# Volume per atom, Poisson's ratio and transverse speed of sound of elemental crystals

We calculated the volume per atom, Poisson's ratio and transverse speed of sound of 11 elemental crystals. The method was PET-OMAD-S, and the runs were done in UPET.

```
crystal  structure  volume per atom (Å³)  Poisson's ratio  transverse speed of sound (km/s)
Be             fcc                   7.9             0.17                              7.72
Si            C2/m                  20.8             0.26                              4.60
Si             R-3                  17.6             0.28                              3.96
Si            Ia-3                  18.0             0.30                              3.87
Ti          P6/mmm                  16.5             0.28                              3.27
Ge         diamond                  22.8             0.25                              2.73
W            Pm-3n                  15.9             0.31                              2.64
Ge            Ia-3                  20.9             0.29                              2.28
Sn          P6/mmm                  26.7             0.28                              1.94
Hf             fcc                  21.6             0.38                              1.48
Tl             bcc                  28.5             0.42                              0.69
```

- The volume per atom and the transverse speed of sound tend to go opposite ways. A larger volume per atom usually comes with a lower transverse speed of sound. There can be exceptions.
- Compare Si (C2/m) with W. The volume per atom is 20.8 Å³ for Si (C2/m) and 15.9 Å³ for W. The transverse speed of sound is 4.60 km/s for Si (C2/m) and 2.64 km/s for W. So here the trend breaks, since the transverse speed of sound of Si (C2/m) is higher.
- Tl has the largest volume per atom here, 28.5 Å³. Be has the smallest, 7.9 Å³.